The volume per atom, maximum zone-centre phonon frequency without LO shift and Young's modulus given here for 18 crystals that contain strontium are computed values. They come from MACE-MPA-0 calculations carried out with MACE 0.3.16. These calculations say nothing about whether all the crystals can be made. A few of them exist only on paper.

\begin{tabular}{lrrrr}
\hline
crystal & structure & volume per atom (Å³) & max. phonon at Γ, no LO shift (cm⁻¹) & Young's modulus (GPa) \\
\hline
Sr2HfNbO6 & P4/m & 13.8 & 672.69 & 204.95 \\
SrEuTi2O6 & P4/mmm & 12.3 & 657.24 & 262.84 \\
BaSrHf2O6 & Fm-3m & 14.5 & 794.11 & 246.06 \\
Sr2NbSnO6 & P4/m & 13.8 & 552.54 & 177.36 \\
SrNb3O6 & R3m & 12.8 & 450.32 & 86.33 \\
Sr4ScNbSe8 & C2/m & 29.4 & 275.76 & 48.47 \\
Sr2TiPbO6 & Fm-3m & 13.9 & 750.87 & 177.41 \\
SrTiNiAs2 & I-4m2 & 20.6 & 252.18 & 75.54 \\
BaSrGa4 & Pmmm & 27.7 & 186.43 & 64.37 \\
BaSr2Ge3O9 & P4/mmm & 11.8 & 632.74 & 273.27 \\
NaSrTa2O6 & Cmmm & 13.0 & 684.85 & 211.60 \\
SrMgCuBi2 & P3m1 & 30.1 & 239.47 & 17.68 \\
Sr2HfTiO6 & C2/m & 13.1 & 792.72 & 198.78 \\
BaSrHf2O6 & Cmmm & 14.5 & 760.08 & 234.29 \\
SrCaTeS & R3m & 30.2 & 191.68 & 64.50 \\
Sr3Cu2O5 & Immm & 14.4 & 475.64 & 144.64 \\
Sr2ZrHfO6 & C2/m & 14.2 & 762.61 & 212.44 \\
SrCaAg4O4 & C2 & 18.4 & 498.27 & 22.15 \\
\hline
\end{tabular}

In this table, maximum zone-centre phonon frequency without LO shift and Young's modulus mostly rise together. A few crystals may depart from this. Sr2HfTiO6 and BaSr2Ge3O9 run against this trend. Sr2HfTiO6 has the higher maximum zone-centre phonon frequency without LO shift (792.72 cm⁻¹ against 632.74 cm⁻¹). Yet its Young's modulus is lower, at 198.78 GPa against 273.27 GPa. The maximum zone-centre phonon frequency without LO shift of BaSrHf2O6 (Fm-3m) is the highest in this set, at 794.11 cm⁻¹. At the other end, BaSrGa4 has a maximum zone-centre phonon frequency without LO shift of 186.43 cm⁻¹. The 13 crystals that contain oxygen have a mean maximum zone-centre phonon frequency without LO shift of 652.67 cm⁻¹. For the others, the mean is 229.10 cm⁻¹.